## Crystals of space group P3m1 compared by band gaps

Below are 13 crystals of space group P3m1 with their band gaps. The values come from HSE03 calculations in VASP. Before these calculations, the structures were relaxed with r2SCAN. Unlike the other columns, the mean atomic mass comes directly from the formula.

\begin{tabular}{lrr}
\hline
crystal & band gap (eV) & mean atomic mass (u) \\
\hline
AlGaSbAs & 0.00 & 73.35 \\
GaInSbP3 & 0.00 & 66.54 \\
In6As5P & 0.40 & 91.21 \\
ZnHgTeSe & 0.43 & 118.14 \\
GeSnC4 & 0.54 & 39.90 \\
ScCuTe2 & 0.73 & 90.93 \\
ZnCdO2 & 1.02 & 52.45 \\
Ga3InN4 & 1.18 & 47.50 \\
AlGa2As3 & 1.49 & 65.20 \\
GeC5 & 1.69 & 22.11 \\
AlGaInP3 & 1.79 & 50.74 \\
Al6As5P & 2.16 & 47.29 \\
GaAlN2 & 4.00 & 31.18 \\
\hline
\end{tabular}

Where the band gap is larger, the mean atomic mass is mostly lower. Compare AlGa2As3 with GeSnC4: the band gap is 1.49 eV and 0.54 eV respectively, so AlGa2As3 has the larger band gap, yet its mean atomic mass is higher (65.20 u against 39.90 u). The tendency also fails for ZnHgTeSe and AlGaSbAs. Although ZnHgTeSe has the larger band gap of the two (0.43 eV, against 0.00 eV for AlGaSbAs), its mean atomic mass is higher: 118.14 u as opposed to 73.35 u. Averaged over the 5 crystals that contain aluminium, the band gap is 1.89 eV, against 0.75 eV for the rest.